**Crystals with the rock-salt structure and their calculated volume per atom, Poisson's ratio and minimum direct gap**

For 9 crystals with the rock-salt structure, I computed the volume per atom, Poisson's ratio and minimum direct gap with SIESTA at the WC level, and the results are collected in the following table. The mean atomic mass is fixed by the formula of each crystal and is therefore not a calculated result.

```
crystal  volume per atom (Å³)  Poisson's ratio  mean atomic mass (u)  minimum direct gap (eV)
LiH                       8.0           0.0678                   4.0                    2.855
BN                        5.4           0.1543                  12.4                    5.843
MgO                       9.6           0.1660                  20.2                    4.425
NaH                      13.9           0.1663                  12.0                    4.596
CsH                      30.7           0.1885                  67.0                    2.191
KH                       22.2           0.1997                  20.1                    3.283
RbH                      26.1           0.1999                  43.2                    2.743
PbTe                     33.8           0.2594                 167.4                    0.734
CsBr                     46.3           0.2949                 106.4                    4.596
```

Crystals with a larger volume per atom mostly have a higher Poisson's ratio as well. LiH does not fit this tendency: its volume per atom is larger than that of BN (8.0 Å³ against 5.4 Å³), yet its Poisson's ratio is lower (0.0678 against 0.1543).